**Calculated elastic constant C12 and elastic constant C44 for crystals of three elements**

Here we have 14 crystals of three elements, and for each of them the elastic constant C12 and elastic constant C44 as calculated with PET-OMat-S. The calculations were run in UPET 0.3.1.

| crystal | C12 (GPa) | C44 (GPa) |
|---|---|---|
| Bi2SbTe3 (P-3m1) | 48 | 34.7 |
| Al5In3Au4 (P-42m) | 71 | 28.8 |
| CsSnF3 (cubic perovskite) | 25 | 13.1 |
| TiNbC (P3m1) | 87 | 33.4 |
| Al3CuIr (P3m1) | 93 | 68.4 |
| NaBiTe2 (P3m1) | 24 | 6.2 |
| Ti3CrN4 (P-6m2) | 101 | 142.8 |
| Nb2MnCo3 (P6_3/mmc) | 119 | 85.2 |
| MgSnN2 (P-6m2) | 121 | 109.5 |
| Co2GeP (P-6m2) | 149 | 119.7 |
| MgNi2Sb (Heusler) | 102 | 65.0 |
| Na3CrI6 (P-31c) | 10 | 4.9 |
| Ta2Si3C5 (R3m) | 93 | 61.4 |
| CaZnTe2 (R-3m) | 49 | 8.4 |

Of all the crystals listed, Ti3CrN4 has the highest elastic constant C44 (142.8 GPa) and Na3CrI6 the lowest (4.9 GPa). As a rule, though not a strict one, the crystals with a higher elastic constant C12 are also those with a higher elastic constant C44. The tendency does not always hold. For Al5In3Au4 the elastic constant C12 is 71 GPa, for Bi2SbTe3 it is 48 GPa. The elastic constant C44 of Al5In3Au4 is 28.8 GPa, which is lower than the 34.7 GPa of Bi2SbTe3. We see the same kind of departure with Nb2MnCo3 and Ti3CrN4. Here the elastic constant C12 is higher for Nb2MnCo3 (119 GPa) than for Ti3CrN4 (101 GPa), and still the elastic constant C44 of Nb2MnCo3 is lower, at 85.2 GPa as opposed to 142.8 GPa for Ti3CrN4. A close match in elastic constant C12 does not guarantee one in elastic constant C44. Ti3CrN4 and MgNi2Sb, at 101 GPa and 102 GPa, have elastic constants C44 of 142.8 GPa and 65.0 GPa. Averaged over the 3 crystals that contain tellurium, the elastic constant C44 comes to 16.4 GPa. For the remaining crystals the mean is 66.6 GPa.